Linear thermal expansion coefficient at 300 K, Young's modulus, lattice parameter a and heat capacity at 300 K of crystals of the CsCl type

For 14 crystals of the CsCl type we have calculated the linear thermal expansion coefficient at 300 K, Young's modulus, lattice parameter a and heat capacity at 300 K with PBEsol, and the runs were done in VASP. The results are tabulated below.

```
crystal  linear thermal expansion at 300 K (×10⁻⁶/K)  Young's modulus (GPa)  a (Å)  isobaric heat capacity at 300 K (J/(K·mol of atoms))
RbI                                            53.83                     20   4.36                                                 27.47
TlHg                                           36.58                      7   3.75                                                 27.29
CsI                                            50.65                     20   4.51                                                 27.26
CsCl                                           49.26                     27   4.07                                                 27.07
RbCl                                           50.43                     29   3.89                                                 26.97
CaPd                                           18.35                     57   3.47                                                 25.04
ScPd                                           13.20                    114   3.27                                                 24.98
LiTl                                           34.75                     47   3.42                                                 24.81
YRh                                             9.52                    102   3.38                                                 24.76
ScNi                                           12.05                    132   3.12                                                 24.50
HfRu                                            6.20                    271   3.20                                                 24.12
WMo                                             4.69                    369   3.14                                                 23.85
MnSi                                           10.54                    312   2.77                                                 22.72
BePd                                           10.81                    191   2.80                                                 21.81
```

Taken across the table, the crystals with the larger lattice parameter a mostly show the higher heat capacity at 300 K too. It does not hold for CsCl against TlHg: lattice parameter a 4.07 Å against 3.75 Å, but heat capacity at 300 K 27.07 J/(K·mol of atoms) against 27.29 J/(K·mol of atoms), so the heat capacity at 300 K of CsCl is lower. The largest lattice parameter a in the table belongs to CsI (4.51 Å), and the smallest to MnSi (2.77 Å).